The following table gives calculated values of gap between filled and empty levels and maximum atomic spin moment for 9 nitrogen-doped crystals. The calculations were carried out in the unnamed code at the r2SCAN level. The crystal structures were taken from an earlier relaxation with PBE.

```
crystal    crystal structure                     defect  gap between filled and empty levels (eV)  max. spin moment of an atom (μB)
Zn2GeSnO6                 R3  N-doped, cell of 40 atoms                                      1.48                              0.62
Nb2O5                   Pbam  N-doped, cell of 28 atoms                                      1.20                              0.56
Al2S3                     Cc  N-doped, cell of 30 atoms                                      1.01                              0.57
YTaO4                   P2/c  N-doped, cell of 24 atoms                                      1.35                              0.53
In2PO5                   P-1  N-doped, cell of 32 atoms                                      0.79                              0.07
Mg4ZnO5                 R-3m  N-doped, cell of 40 atoms                                      0.00                              0.50
Mg4Zn3O7                C2/m  N-doped, cell of 42 atoms                                      0.36                              0.39
ScAlO3                   R32  N-doped, cell of 40 atoms                                      1.51                              0.60
ZrHfSi2O8                I-4  N-doped, cell of 24 atoms                                      1.78                              0.54
```

At the upper end of the gap between filled and empty levels values stands N-doped ZrHfSi2O8 with 1.78 eV, and at the lower end stands N-doped Mg4ZnO5 with 0.00 eV. Crystals with a larger maximum atomic spin moment tend to have a larger gap between filled and empty levels as well, although the trend is not strict. Not all crystals follow the trend, as N-doped Zn2GeSnO6 and N-doped ZrHfSi2O8 show. The maximum atomic spin moment is larger for N-doped Zn2GeSnO6 (0.62 μB versus 0.54 μB), but the gap between filled and empty levels of N-doped Zn2GeSnO6, 1.48 eV, is smaller than that of N-doped ZrHfSi2O8, 1.78 eV. Another exception is found when N-doped Al2S3 is compared with N-doped YTaO4. With 0.57 μB against 0.53 μB, N-doped Al2S3 has the larger maximum atomic spin moment of the two, yet its gap between filled and empty levels is smaller, namely 1.01 eV as opposed to 1.35 eV for N-doped YTaO4. Splitting the table into the 3 crystals that contain zinc and the rest, we obtain mean gap between filled and empty levels values of 0.61 eV and 1.27 eV, respectively.